## Computed electron affinity and ionisation energy for films that contain chlorine

For 6 films that contain chlorine we calculated the electron affinity and ionisation energy with vdW-DF-cx, using SIESTA. The results are collected in the table below.

```
crystal,crystal structure,film,electron affinity (eV),ionisation energy (eV)
AgCl(110),–,"10 Å, Ag at the surface",4.377,5.368
Ag3Au2Cl5(110),–,"10 Å, Au at the surface",5.566,5.631
Cu2Ag3Cl5(110),–,"10 Å, Cu at the surface",4.886,5.640
NaCl(001),rock salt,11.2 Å,1.150,6.449
LiAgCl2(11-20),R3m,4.0 Å,3.017,6.523
LiCl(11-20),wurtzite,11.8 Å,1.555,7.479
```

Sorting by ionisation energy and by electron affinity gives broadly opposite orders, since crystals with a higher ionisation energy tend to have a smaller electron affinity. Ag3Au2Cl5(110) and AgCl(110) go against this tendency. The ionisation energy of Ag3Au2Cl5(110) (5.631 eV) is higher than that of AgCl(110) (5.368 eV), yet its electron affinity (5.566 eV) is larger than the electron affinity of AgCl(110) (4.377 eV). Of the crystals listed, LiCl(11-20) has the highest ionisation energy (7.479 eV) and AgCl(110) has the lowest ionisation energy (5.368 eV).